Computed maximum shift of a host atom and defect formation energy of selected point defects in crystals that contain sulfur

The table below lists the maximum shift of a host atom and defect formation energy of 16 point defects in crystals that contain sulfur, calculated with PET-OMat-S in UPET.

| crystal | crystal structure | defect | max. shift of a host atom (Å) | defect formation energy (eV) |
|---|---|---|---|---|
| Sn4Se3S5 | R3m | Se-on-S antisite (site 3 of 3), cell of 24 atoms | 0.0 | 0.042 |
| HfSn2Se2S4 | – | Se vacancy (next to 3 Sn), sheet, cell of 26 atoms | 0.6 | 0.838 |
| SnPbSeS | R3m | H interstitial, cell of 29 atoms | 0.4 | 0.952 |
| AgBiS2 | R-3m | Ag-on-Bi antisite, cell of 28 atoms | 0.4 | 1.155 |
| Cd4Hg2Se5S | P3m1 | Se-on-Hg antisite (next to 1 S and 3 Se), cell of 36 atoms | 0.3 | 1.481 |
| Zn2Cd4Se3S3 | P3m1 | Zn interstitial, cell of 37 atoms | 0.1 | 1.736 |
| PbSnS2 | Amm2 | Pb vacancy, cell of 23 atoms | 0.3 | 1.795 |
| Mg2Cd4Se3S3 | P-3m1 | Se vacancy (site 2 of 2), cell of 35 atoms | 0.1 | 1.835 |
| ZnCd3Te2S2 | Cmm2 | Cd-on-Te antisite, cell of 32 atoms | 1.0 | 1.972 |
| SnSeS | R3m | S-on-Sn antisite (site 1 of 2), cell of 24 atoms | 0.3 | 2.596 |
| MgAg2SiS4 | I-4 | Si-on-S antisite, cell of 32 atoms | 0.2 | 3.423 |
| MoS2 | – | Mo vacancy, sheet, cell of 35 atoms | 0.1 | 3.722 |
| MgIn2S4 | spinel | In vacancy, cell of 27 atoms | 0.9 | 3.871 |
| Zr2SiGeS2 | P-4m2 | Zr vacancy, cell of 23 atoms | 0.1 | 4.077 |
| LiGa2CuS4 | I-42m | Ga vacancy, cell of 31 atoms | 0.1 | 4.220 |
| AlGaS3 | Cm | Al vacancy (4-fold site), cell of 29 atoms | 0.7 | 4.703 |

In this table, the maximum shift of a host atom and the defect formation energy show no clear relation to each other. The defect formation energy ranges from 0.042 eV for the Se-on-S antisite in Sn4Se3S5 to 4.703 eV for the Al vacancy in AlGaS3. For the 7 crystals in the table that contain selenium, the mean defect formation energy comes to 1.354 eV. The remaining crystals have a mean of 3.215 eV.